The 10 crystals of space group Cmcm in the table are listed with their volume per atom, formation energy and density of states near the Fermi level. These were obtained from calculations with PBEsol in VASP. Mean atomic masses are obtained from the formulas, independently of any calculation.

\begin{tabular}{lrrrr}
\hline
crystal & volume per atom (Å³) & formation energy (eV/atom) & mean atomic mass (u) & DOS within 0.2 eV of the Fermi level (states/eV per atom) \\
\hline
Re3C & 12.2 & 0.12 & 142.7 & 0.29 \\
Ni2W & 12.0 & -0.11 & 100.4 & 0.45 \\
AlRhRu & 13.7 & -0.22 & 77.0 & 1.07 \\
Mo3B & 12.9 & -0.21 & 74.7 & 0.66 \\
Fe2CoPd & 12.1 & 0.06 & 69.3 & 0.71 \\
SrCoSeO & 17.5 & -1.40 & 60.4 & 0.65 \\
YSi & 21.1 & -0.93 & 58.5 & 0.53 \\
MnFe2Co & 9.9 & -0.05 & 56.4 & 1.02 \\
MnHSe2 & 17.1 & -0.21 & 53.5 & 0.54 \\
ZrSi2 & 16.3 & -0.76 & 49.1 & 0.22 \\
\hline
\end{tabular}

The formation energy tends to fall as the volume per atom rises. Compare Re3C with Ni2W: the volume per atom is 12.2 Å³ and 12.0 Å³, so Re3C has the larger volume per atom. The formation energy of Re3C (0.12 eV/atom) is nevertheless higher than that of Ni2W (-0.11 eV/atom).